**Point defects in crystals that contain nitrogen: calculated maximum gap near the Fermi level and distance to the site's neighbours**

For 20 point defects in crystals that contain nitrogen, the maximum gap near the Fermi level and distance to the site's neighbours were calculated with PBE using VASP, and the values are given below.

| crystal | crystal structure | defect | max. gap near the Fermi level (eV) | mean distance to neighbours (Å) |
|---|---|---|---|---|
| SiGeN2O | Cm | 25% Bi | 2.345 | 2.19 |
| Al5Ga2InN8 | P-42m | Hg-doped, cell of 32 atoms | 1.561 | 2.22 |
| Ca3BN3 | P4/mmm | C-doped, cell of 28 atoms | 1.160 | 1.43 |
| Ga2InN3 | Cmc2_1 | 12.5% Si | 0.563 | 1.81 |
| Mg4TiN4 | P-43m | 25% C | 1.123 | 2.24 |
| Y2Sc3In2N7 | Imm2 | Pb-doped, cell of 28 atoms | 0.439 | 2.50 |
| Al2GaN3 | P6_3mc | 16.7% C | 1.438 | 2.02 |
| SiGeSnN4 | Pm | Sb-doped, cell of 28 atoms | 1.109 | 2.05 |
| AlGa2N3 | R3 | 8.33% S | 2.064 | 2.32 |
| GaInN2 | P3m1 | P-doped, cell of 36 atoms | 0.422 | 2.35 |
| InAlN2 | Cm | 16.7% Si | 0.895 | 1.82 |
| GaAlN2 | Pm | 6.25% C | 2.040 | 1.97 |
| Si3Ge3N8 | Pm | 6.25% C | 1.886 | 1.84 |
| Si2GeN4 | I-42d | V-doped, cell of 28 atoms | 1.337 | 1.89 |
| LiSi2N3 | Cmc2_1 | Ga-doped, cell of 36 atoms | 4.792 | 1.91 |
| Al2B3N5 | Cm | 20% C | 1.442 | 1.57 |
| Sc2AlN3 | P2/m | 4.17% C | 0.208 | 2.20 |
| Al3InN4 | P-43m | Fe-doped, cell of 32 atoms | 1.198 | 1.98 |
| TaNO | P2_1/c | F-doped, cell of 24 atoms | 1.887 | 2.20 |
| ScInN2 | C2 | Zr-doped, cell of 36 atoms | 1.641 | 2.26 |

The largest distance to the site's neighbours in the table is found for Pb-doped Y2Sc3In2N7 (2.50 Å), the smallest for C-doped Ca3BN3 (1.43 Å). No clear relation between the distance to the site's neighbours and the maximum gap near the Fermi level is seen in this table.